Calculation record: minimum direct gap, effective electron mass and elastic constant C44 of crystals that contain indium

This table contains 14 crystals that contain indium. For each, the minimum direct gap, effective electron mass and elastic constant C44 were calculated with r2SCAN in the unnamed plane-wave code.

```
crystal	structure	minimum direct gap (eV)	electron mass (mₑ)	C44 (GPa)
GaInCdTe4	I-4	1.462	0.14	21.6
ScInO3	R32	3.773	0.37	75.8
AlGaIn2S6	P-6m2	0.770	0.15	44.5
LiInTe2	I-42d	1.911	0.25	17.2
Al3InN4	Pm-3m	4.067	0.36	243.6
In2O3	R-3c	1.836	0.19	66.4
AlGa2In3As6	P31m	0.448	0.05	29.0
AlInO3	R-3c	2.806	0.31	98.5
LaScIn2O6	P-6m2	2.021	0.28	33.4
ScGa2InO6	P-3m1	2.976	0.32	107.8
ScIn5N6	P31m	0.987	0.15	50.6
AlGaInN3	P6_3mc	1.330	0.17	73.0
In2MoO6	P4_2/mnm	1.339	0.65	68.3
InAlSb2	I-42d	1.010	0.06	35.2
```

Crystals with a higher elastic constant C44 tend to have a larger effective electron mass. InAlSb2 and LiInTe2 depart from this tendency. The elastic constant C44 of InAlSb2 is higher (35.2 GPa against 17.2 GPa), but its effective electron mass is smaller (0.06 mₑ against 0.25 mₑ).